**Table of band gaps for crystals of space group Cm that contain phosphorus**

r2SCAN calculations in GPAW gave the band gaps listed here for 9 crystals of space group Cm that contain phosphorus. Relaxation of the structures was done earlier with PBEsol, not with the method used here. The mean atomic mass is not a calculated result but follows from the formula.

```json
[
  {"crystal": "GaInBiP", "mean atomic mass (u)": 106, "band gap (eV)": 0.00},
  {"crystal": "In7As3P4", "mean atomic mass (u)": 82, "band gap (eV)": 0.63},
  {"crystal": "AlGa4InAs2P4", "mean atomic mass (u)": 58, "band gap (eV)": 1.67},
  {"crystal": "Ga7As3P4", "mean atomic mass (u)": 60, "band gap (eV)": 1.70},
  {"crystal": "Al3Ga3As2P4", "mean atomic mass (u)": 47, "band gap (eV)": 1.74},
  {"crystal": "Al4In2As5P", "mean atomic mass (u)": 62, "band gap (eV)": 1.75},
  {"crystal": "Al3Ga3As5P", "mean atomic mass (u)": 58, "band gap (eV)": 1.75},
  {"crystal": "Al2GaAs2P", "mean atomic mass (u)": 51, "band gap (eV)": 1.77},
  {"crystal": "Al7As3P4", "mean atomic mass (u)": 38, "band gap (eV)": 1.78}
]
```

At 1.78 eV, the band gap of Al7As3P4 is the largest in the table. At 0.00 eV, that of GaInBiP is the smallest. In most cases, a crystal with a higher mean atomic mass has a smaller band gap. One exception is Al4In2As5P compared with AlGa4InAs2P4: a higher mean atomic mass (62 u against 58 u), but a larger band gap (1.75 eV against 1.67 eV). With one element replaced by the next in its group, the band gap goes down each time: Al7As3P4 1.78 eV, Ga7As3P4 1.70 eV, In7As3P4 0.63 eV. Of the crystals, 6 contain aluminium. Their mean band gap is 1.74 eV, against 0.78 eV for the others.